Here we have 17 films that contain nickel, and the table gives their net spin moment per atom, work function and surface energy as we calculate them with PBEsol in GPAW.

| crystal | crystal structure | film | net moment per atom (μB) | work function (eV) | surface energy (J/m²) |
|---|---|---|---|---|---|
| NiAg(110) | CsCl type | 17.0 Å | 0.15 | 4.836 | 1.477 |
| CoNi2O3(10-10) | P-3m1 | 5.0 Å | 0.49 | 5.745 | 0.025 |
| NiPd(110) | P4/mmm | 9.4 Å | 0.57 | 5.094 | 2.096 |
| NiPt(11-20) | R-3m | 5.4 Å | 0.59 | 5.097 | 2.404 |
| CoNiRu(11-20) | P3m1 | 3.8 Å | 0.82 | 4.524 | 2.845 |
| FeNiB(010) | Ima2 | 5.0 Å | 0.84 | 4.105 | 3.229 |
| CoNi4(001) | C2/m | 10.5 Å | 0.87 | 4.717 | 2.769 |
| CoNi3(0001) | P6_3/mmc | 8.0 Å | 0.96 | 5.217 | 2.279 |
| Co3Ni2Ru(110) | Pmmm | 6.1 Å | 1.02 | 5.202 | 2.437 |
| Co2Ni2Cu(001) | Immm | 6.2 Å | 1.02 | 4.585 | 2.953 |
| Fe3NiB2(110) | Fmm2 | 7.2 Å | 1.07 | 4.545 | 2.868 |
| Fe2NiSi(110) | F-43m | 5.9 Å | 1.16 | 4.873 | 2.175 |
| Co4Ni(100) | C2/m | 3.5 Å | 1.56 | 4.661 | 2.860 |
| Fe3Ni2Pt(100) | C2/m | 11.5 Å | 1.65 | 4.323 | 2.616 |
| FeNi(110) | P4/mmm | 5.1 Å | 1.76 | 4.737 | 2.697 |
| Fe5Ni2(100) | C2/m | 4.1 Å | 2.13 | 4.758 | 2.639 |
| MnNi(110) | CsCl type | 8.1 Å | 2.14 | 4.725 | 2.048 |

If we compare any two crystals, the one with the larger work function most often has the lower surface energy. Co3Ni2Ru(110) breaks this: its work function is 5.202 eV against 4.725 eV for MnNi(110), so it has the larger work function, yet its surface energy of 2.437 J/m² is higher than the 2.048 J/m² of MnNi(110). Another pair that doesn't fit is CoNi3(0001) and NiAg(110). If you put their numbers side by side, the work function is 5.217 eV for CoNi3(0001) and 4.836 eV for NiAg(110), so CoNi3(0001) has the larger work function. The surface energy, though, is 2.279 J/m² for CoNi3(0001) and 1.477 J/m² for NiAg(110), which makes it higher for CoNi3(0001). Among these crystals, 6 contain iron. Their work function averages 4.557 eV, compared with 4.946 eV for the others. If we scan the work function column, CoNi2O3(10-10) comes out on top and FeNiB(010) ends up at the bottom.